Data brief: work function and density of states near the Fermi level of films that contain silicon

Calculated values of work function and density of states near the Fermi level are given for 8 films that contain silicon. The calculations used r2SCAN in the unnamed code. All structures were relaxed with PBE before these calculations.

```
crystal          crystal structure                    film  work function (eV)  DOS within 0.2 eV of the Fermi level (states/eV per atom)
Pt2SiGe(010)                Pmc2_1                  18.2 Å                4.67                                                      0.357
Ti2SiGe(110)                  P2/m                   4.5 Å                4.61                                                      0.664
NiPdSiGe(100)               Pmn2_1                   7.0 Å                4.59                                                      0.366
TaW2MoSi8(100)                   –  9 Å, Ta at the surface                4.06                                                      0.457
PdPt5Si3(100)                   C2                  12.3 Å                5.23                                                      0.333
HfTiSi2Ge2(110)               F222                  10.9 Å                3.99                                                      0.438
NiPdSi(10-10)                P-62m                  21.3 Å                4.74                                                      0.269
Si5C3(11-20)                   R3m                   7.9 Å                4.83                                                      0.262
```

As a tendency, a larger work function goes with a lower density of states near the Fermi level. Ti2SiGe(110) and HfTiSi2Ge2(110) run against this: Ti2SiGe(110) has the larger work function (4.61 eV against 3.99 eV), yet its density of states near the Fermi level is higher, 0.664 states/eV per atom against 0.438 states/eV per atom. The 3 crystals that contain palladium have a mean work function of 4.85 eV, against 4.43 eV for the others.